The table lists the mean nearest-neighbour distance, density of states near the Fermi level and density of 11 crystals of space group I4/mmm that contain silicon, calculated with PBE in GPAW.

| crystal | mean nearest-neighbour distance (Å) | DOS within 0.2 eV of the Fermi level (states/eV per atom) | density (g/cm³) |
|---|---|---|---|
| MoSi2 | 2.61 | 0.09 | 6.2 |
| WSi2 | 2.62 | 0.09 | 9.7 |
| SrAg2Si2 | 2.67 | 0.30 | 5.8 |
| CaCu2Si2 | 2.54 | 0.31 | 4.5 |
| YRh2Si2 | 2.55 | 0.46 | 7.0 |
| HfNi2Si2 | 2.39 | 0.53 | 8.5 |
| ZrV2Si2 | 2.49 | 0.55 | 5.4 |
| NiSi2 | 2.34 | 0.55 | 4.9 |
| LuOs2Si2 | 2.55 | 0.60 | 12.3 |
| ScNi2Si2 | 2.41 | 0.70 | 5.2 |
| YFe2Si2 | 2.44 | 0.97 | 5.7 |

Where the density of states near the Fermi level is higher, the mean nearest-neighbour distance is usually smaller. LuOs2Si2 runs against this: its density of states near the Fermi level is higher than that of HfNi2Si2 (0.60 states/eV per atom against 0.53 states/eV per atom), yet its mean nearest-neighbour distance is larger (2.55 Å against 2.39 Å). The tendency also fails for YFe2Si2 compared with NiSi2. Although YFe2Si2 has a higher density of states near the Fermi level, 0.97 states/eV per atom against 0.55 states/eV per atom, its mean nearest-neighbour distance is larger: 2.44 Å against 2.34 Å.

PBE usually gives volumes slightly larger than measured, and so densities slightly too low.